Transverse speed of sound, minimum optical phonon frequency and Poisson's ratio of crystals of four elements

Each of the 9 crystals of four elements below appears with its transverse speed of sound, minimum optical phonon frequency and Poisson's ratio. The values come from calculations with PET-OMat-S in UPET 0.3.1.

| crystal | transverse speed of sound (km/s) | min. optical phonon at Γ (cm⁻¹) | Poisson's ratio |
|---|---|---|---|
| SrGaNO2 (P4/mmm) | 2.659 | 75 | 0.36 |
| Al3Ga2As2N3 (Cm) | 2.606 | 36 | 0.33 |
| HfTi2WSi4 (Pm) | 3.497 | 116 | 0.26 |
| Al2In4Sb3As3 (Cm) | 2.122 | 28 | 0.29 |
| Ni2CuAg3Sn2 (Amm2) | 1.687 | 58 | 0.38 |
| Co4Mo4SiGe3 (P-43m) | 2.756 | 125 | 0.34 |
| GaInBN3 (Imm2) | 3.416 | 73 | 0.33 |
| Mn3AuIrMo3 (Pm) | 2.701 | 78 | 0.33 |
| K2BiSbTe4 (C2/m) | 1.691 | 43 | 0.25 |

Crystals with a higher transverse speed of sound tend to have a higher minimum optical phonon frequency as well. One exception involves Al3Ga2As2N3 and Ni2CuAg3Sn2. Although Al3Ga2As2N3 has the higher transverse speed of sound, with 2.606 km/s against 1.687 km/s, its minimum optical phonon frequency of 36 cm⁻¹ is lower than that of Ni2CuAg3Sn2, 58 cm⁻¹. Al2In4Sb3As3 has the lowest minimum optical phonon frequency of the set and Co4Mo4SiGe3 the highest, with 28 cm⁻¹ and 125 cm⁻¹.